Listed below are the lattice parameter a and band gap of 12 crystals of space group P-3m1 that contain nitrogen. All values were obtained from calculations with revTPSS in VASP 6.6.1.

```
crystal   a (Å)  band gap (eV)
VMoN2     2.797           0.00
AlMoN2    2.835           0.00
TiMoN2    2.849           0.00
TaWN2     2.869           0.00
NbMoN2    2.890           0.00
Sc2AlN3   3.101           0.35
Sc2GaN3   3.151           0.77
Zr2NbCN2  3.231           0.00
Sc2InN3   3.246           1.04
YInN2     3.404           0.82
CaZn2N2   3.448           0.65
SrZn2N2   3.538           0.45
```

- Of the crystals listed, SrZn2N2 has the largest lattice parameter a, at 3.538 Å, and VMoN2 the smallest, at 2.797 Å.
- For most entries, a larger lattice parameter a is accompanied by a larger band gap.
- An exception is found in SrZn2N2 and Sc2InN3: SrZn2N2 has the larger lattice parameter a of the two (3.538 Å against 3.246 Å), yet its band gap is smaller than that of Sc2InN3 (0.45 eV against 1.04 eV).
- Along Sc2AlN3 3.101 Å, Sc2GaN3 3.151 Å, Sc2InN3 3.246 Å, where only one element moves down its group, each step is accompanied by a rise in the lattice parameter a.
- A similar lattice parameter a does not imply a similar band gap: Zr2NbCN2 and Sc2InN3, at 3.231 Å and 3.246 Å, have a band gap of 0.00 eV and 1.04 eV respectively.